Worked example: elastic constant C44, lattice parameter a and transverse speed of sound of crystals of space group P-6 that contain germanium

Below are 8 crystals of space group P-6 that contain germanium. For each one the elastic constant C44, lattice parameter a and transverse speed of sound were calculated with MACE-MPA-0, using MACE.

| crystal | C44 (GPa) | a (Å) | transverse speed of sound (km/s) |
|---|---|---|---|
| Ti3Ni3SiGe2 | 109 | 6.1590 | 3.344 |
| Pd3Ru3Si2Ge | 107 | 6.4669 | 2.517 |
| Ti3Co3SiGe2 | 107 | 6.1505 | 3.270 |
| Pd6Si2Ge | 77 | 6.5965 | 2.263 |
| Pd4SiGe | 76 | 6.6231 | 2.259 |
| Pd3Pt3Si2Ge | 58 | 6.5438 | 1.892 |
| Ge3Sn3N8 | 39 | 8.5171 | 2.925 |
| Hf3Ge3N8 | 23 | 8.5416 | 1.861 |

Sort the crystals by elastic constant C44. The lattice parameter a then mostly falls. So a higher elastic constant C44 tends to mean a smaller lattice parameter a. Ti3Ni3SiGe2 has a higher elastic constant C44 than Ti3Co3SiGe2 (109 GPa against 107 GPa). Yet its lattice parameter a is larger: 6.1590 Å against 6.1505 Å.